### Computed work function and density of states near the Fermi level for films that contain sulfur

For 8 films that contain sulfur, the work function and density of states near the Fermi level were calculated with revPBE, using GPAW. The results are given in the following table. Before these calculations, the structures were relaxed with PBE.

```
crystal          crystal structure                     film  work function (eV)  DOS within 0.2 eV of the Fermi level (states/eV per atom)
MnS(001)                 rock salt                   20.4 Å               3.902                                                        0.4
Ni3S2(10-11)                     –  12 Å, Ni at the surface               4.496                                                        0.5
Ti3TeS2(10-10)                   –   8 Å, Te at the surface               3.888                                                        1.0
Hf2S(10-10)               P6_3/mmc                   11.7 Å               3.818                                                        0.7
YInPb2P2S2(110)                  –  12 Å, In at the surface               4.330                                                        0.2
Ga2Ni7S6(10-11)                  –  12 Å, Ga at the surface               4.050                                                        0.5
TiS(10-10)                       –    8 Å, S at the surface               3.771                                                        1.2
GaW4S8(001)                  F-43m                    9.8 Å               4.572                                                        0.4
```

The work function ranged from 3.771 eV for TiS(10-10) to 4.572 eV for GaW4S8(001). On the whole, the work function decreased as the density of states near the Fermi level increased, so that crystals with a higher density of states near the Fermi level mostly had a smaller work function. This did not hold for Ni3S2(10-11) and MnS(001). The density of states near the Fermi level of Ni3S2(10-11), 0.5 states/eV per atom, exceeded that of MnS(001), 0.4 states/eV per atom, but the work function of Ni3S2(10-11) was larger, at 4.496 eV against 3.902 eV.